The density and volume per atom of the 11 crystals of space group P4/nmm in the following table are calculated values, obtained with SevenNet-l3i5 as implemented in SevenNet. The mean atomic mass is fixed by the formula of each crystal and is therefore not a calculated quantity.

```
crystal   mean atomic mass (u)  density (g/cm³)  volume per atom (Å³)
MnGaGe                   65.76             7.14                15.287
IrOsGe                  151.69            16.38                15.380
PdIrGe                  123.76            12.68                16.203
LiAlSi                   20.67             1.91                17.972
CaZn2Ga2                 62.06             5.29                19.478
LaFeSi                   74.28             6.17                19.982
SrZn2Ga2                 71.57             5.68                20.935
NaAlGe                   40.87             3.14                21.614
InBi                    161.90             8.56                31.405
KMgSb                    61.72             3.13                32.781
PbIBr                   138.00             5.95                38.521
```

In general, a higher mean atomic mass goes along with a higher density in this set. PbIBr and MnGaGe go against this: PbIBr has the higher mean atomic mass of the two (138.00 u against 65.76 u), yet its density is lower (5.95 g/cm³ against 7.14 g/cm³). The lower density of PbIBr compared with MnGaGe, despite its heavier atoms, follows from the space those atoms occupy: the volume per atom is 38.521 Å³ for PbIBr and 15.287 Å³ for MnGaGe. Since density is mean atomic mass over volume per atom, the extra room outweighs the extra mass.